Below are 9 crystals of space group P2/m that contain tellurium with their lattice parameter a and lattice parameter b. I computed every value in the unnamed plane-wave code at the rVV10 level.

```
crystal,a (Å),b (Å)
TiPdTe4,6.0888,4.0026
TaPtTe4,6.1576,3.9507
VSnTe4,6.2331,3.8710
ZrMoTe4,6.5659,3.7991
ZrTaTe4,6.7089,3.8710
As4Te4SeS,6.9650,4.0226
AsPTe3,7.0900,4.0830
Sb4Te4SeS,7.3992,4.2693
Bi4Te4SeS,7.5609,4.3650
```

Of all the crystals here, Bi4Te4SeS has the largest lattice parameter b (4.3650 Å) and ZrMoTe4 the smallest lattice parameter b (3.7991 Å). Crystals with a larger lattice parameter a mostly have a larger lattice parameter b as well. This does not hold for ZrMoTe4 and TiPdTe4: ZrMoTe4 has the larger lattice parameter a of the two, 6.5659 Å against 6.0888 Å, and still the smaller lattice parameter b, 3.7991 Å against 4.0026 Å. The 3 crystals that contain sulfur have a mean lattice parameter b of 4.2190 Å, the others one of 3.9296 Å.